## Crystals that contain phosphorus and their density and mean nearest-neighbour distance

The following table contains calculated values: the density and mean nearest-neighbour distance of 12 crystals that contain phosphorus, obtained with PBEsol in VASP. The mean atomic mass is not a result of the calculations. It follows directly from the chemical formula.

```
crystal              mean atomic mass (u)  density (g/cm³)  mean nearest-neighbour distance (Å)
AlB2As2P (P3m1)                     38.24             4.08                                 2.11
Mn3FeCo4P4 (Pm)                     48.36             7.48                                 2.21
AlP (R-3m)                          28.98             2.29                                 2.30
AlP (zinc blende)                   28.98             2.35                                 2.37
Ga2SbP (Pmc2_1)                     73.05             5.06                                 2.43
AlGaIn2AsP3 (Amm2)                  61.77             4.40                                 2.43
Zn2Hg2P2BrCl (P3m1)                 88.66             6.03                                 2.44
Ga3Sb2P (Imm2)                      80.61             5.27                                 2.46
MnAgP (P-62m)                       64.59             7.16                                 2.48
Al2Sb5As5P2 (R3m)                   78.52             4.49                                 2.58
Hf4CoP (P4/mcc)                    133.98            12.86                                 2.65
GaInSbP (C2/m)                      84.32             6.56                                 2.77
```

As the mean atomic mass increases, the density mostly increases too. Compare Ga3Sb2P with Mn3FeCo4P4. The mean atomic mass is higher for Ga3Sb2P (80.61 u, against 48.36 u), while the density of Ga3Sb2P is lower (5.27 g/cm³, against 7.48 g/cm³). That Ga3Sb2P is less dense than Mn3FeCo4P4, even with heavier atoms, follows from the greater room its atoms take up: the volume per atom is 25.412 Å³ for Ga3Sb2P and 10.738 Å³ for Mn3FeCo4P4. The highest density is found for Hf4CoP and the lowest for AlP (R-3m). The 5 crystals that contain aluminium have a mean density of 3.52 g/cm³, while the others have one of 7.20 g/cm³.